Calculated Fermi velocity and density of states near the Fermi level for elemental crystals

This memo covers 11 elemental crystals. For each one the table gives Fermi velocity and density of states near the Fermi level, as calculated with AM05 in Elk. The geometries were taken as relaxed with PBE, a different method from the one used for these results.

| crystal | structure | mean Fermi velocity (×10⁵ m/s) | DOS within 0.2 eV of the Fermi level (states/eV per atom) |
|---|---|---|---|
| Ag | bcc | 13.56 | 0.29 |
| Al | fcc | 14.26 | 0.41 |
| W | bcc | 8.01 | 0.46 |
| Li | bcc | 8.35 | 0.48 |
| In | fcc | 13.68 | 0.49 |
| Bi | Pm-3m | 16.35 | 0.57 |
| Sn | Pm-3m | 13.06 | 0.60 |
| Mo | bcc | 7.81 | 0.63 |
| K | bcc | 8.34 | 0.75 |
| Co | fcc | 3.68 | 1.19 |
| Ti | fcc | 3.38 | 1.72 |

Sorting by Fermi velocity mostly sorts by density of states near the Fermi level in reverse: crystals with a higher Fermi velocity generally show a lower density of states near the Fermi level. Bi goes against this: its Fermi velocity is higher than that of Ag (16.35 ×10⁵ m/s against 13.56 ×10⁵ m/s), yet its density of states near the Fermi level is higher (0.57 states/eV per atom against 0.29 states/eV per atom). Of all the crystals listed, Bi has the highest Fermi velocity (16.35 ×10⁵ m/s) and Ti the lowest (3.38 ×10⁵ m/s).